The effective electron mass and minimum direct gap of 17 crystals that contain tin were computed with PBEsol. VASP was used for all runs, and the table shows the results.

```json
[
  {"crystal": "SnSeO4 (Pnma)", "electron mass (mₑ)": 0.939, "minimum direct gap (eV)": 2.724},
  {"crystal": "Mg4CdSnO6 (P-3m1)", "electron mass (mₑ)": 0.784, "minimum direct gap (eV)": 1.206},
  {"crystal": "SiGeSnO6 (P1)", "electron mass (mₑ)": 0.466, "minimum direct gap (eV)": 3.046},
  {"crystal": "SiSnS4 (I-4)", "electron mass (mₑ)": 0.409, "minimum direct gap (eV)": 2.218},
  {"crystal": "Ca6SnO8 (Fm-3m)", "electron mass (mₑ)": 0.405, "minimum direct gap (eV)": 3.250},
  {"crystal": "SrCaZrSnO6 (P4/mmm)", "electron mass (mₑ)": 0.368, "minimum direct gap (eV)": 2.389},
  {"crystal": "Mg4HfSi2SnN8 (P1)", "electron mass (mₑ)": 0.333, "minimum direct gap (eV)": 2.842},
  {"crystal": "HfSnPb2O6 (I4/m)", "electron mass (mₑ)": 0.304, "minimum direct gap (eV)": 2.390},
  {"crystal": "LiAlSn2O6 (R3)", "electron mass (mₑ)": 0.302, "minimum direct gap (eV)": 2.657},
  {"crystal": "Rb2SnBr6 (Fm-3m)", "electron mass (mₑ)": 0.300, "minimum direct gap (eV)": 1.117},
  {"crystal": "KScSn2O6 (Pmm2)", "electron mass (mₑ)": 0.292, "minimum direct gap (eV)": 1.591},
  {"crystal": "ScAuSn2O6 (Pmm2)", "electron mass (mₑ)": 0.264, "minimum direct gap (eV)": 1.079},
  {"crystal": "HfSn3O8 (P2/m)", "electron mass (mₑ)": 0.248, "minimum direct gap (eV)": 1.559},
  {"crystal": "GeSnO4 (P-42_1m)", "electron mass (mₑ)": 0.189, "minimum direct gap (eV)": 0.951},
  {"crystal": "HfSn5N8 (F-43m)", "electron mass (mₑ)": 0.132, "minimum direct gap (eV)": 0.790},
  {"crystal": "Cs2Sn2BrCl5 (Cmmm)", "electron mass (mₑ)": 0.118, "minimum direct gap (eV)": 0.480},
  {"crystal": "Sn3N4 (P31c)", "electron mass (mₑ)": 0.096, "minimum direct gap (eV)": 0.313}
]
```

In general, a larger minimum direct gap goes with a larger effective electron mass. LiAlSn2O6 and Mg4CdSnO6 go against this. LiAlSn2O6 has a larger minimum direct gap (2.657 eV against 1.206 eV), yet its effective electron mass is smaller (0.302 mₑ against 0.784 mₑ). Likewise, Ca6SnO8 and SnSeO4 run against the tendency. For Ca6SnO8, the minimum direct gap is 3.250 eV and the effective electron mass is 0.405 mₑ. For SnSeO4, the values are 2.724 eV and 0.939 mₑ. So Ca6SnO8 has the larger minimum direct gap but the smaller effective electron mass. At the top of the range in effective electron mass is SnSeO4, with 0.939 mₑ. At the bottom is Sn3N4, with 0.096 mₑ. Of the crystals in the table, 3 contain nitrogen. They average 0.187 mₑ in effective electron mass. The remaining crystals average 0.385 mₑ.